Calculated minimum direct gap and effective electron mass of crystals that contain sodium

The minimum direct gap and effective electron mass in this table belong to 7 crystals that contain sodium and result from calculations with PBE in SIESTA. A separate LDA relaxation fixed the crystal structures before this step. Note the difference in origin: the calculations give the other values, while the formula gives the mean atomic mass.

```
crystal             mean atomic mass (u)  minimum direct gap (eV)  electron mass (mₑ)
NaLiTaVO6 (R3)                     35.78                      2.3                 2.4
NaNbSeS (P-6m2)                    56.73                      0.9                 0.5
NaZrNbPbO6 (F-43m)                 51.03                      2.5                 0.5
Na2H2SeO (Pm)                      23.83                      2.8                 0.3
K3NaS2 (Fd-3m)                     34.07                      1.9                 0.3
NaLaSn2O6 (Pmm2)                   49.53                      2.2                 0.2
NaAu3S2 (Fd-3m)                   113.00                      0.4                 0.1
```

Sort the table by mean atomic mass, and the minimum direct gap mostly decreases along it. NaZrNbPbO6 does not fit this tendency: its mean atomic mass is higher than that of K3NaS2 (51.03 u against 34.07 u), yet its minimum direct gap is larger, 2.5 eV against 1.9 eV. If you average the minimum direct gap over the 3 crystals that contain sulfur, you get 1.1 eV. For the remaining crystals you get 2.5 eV.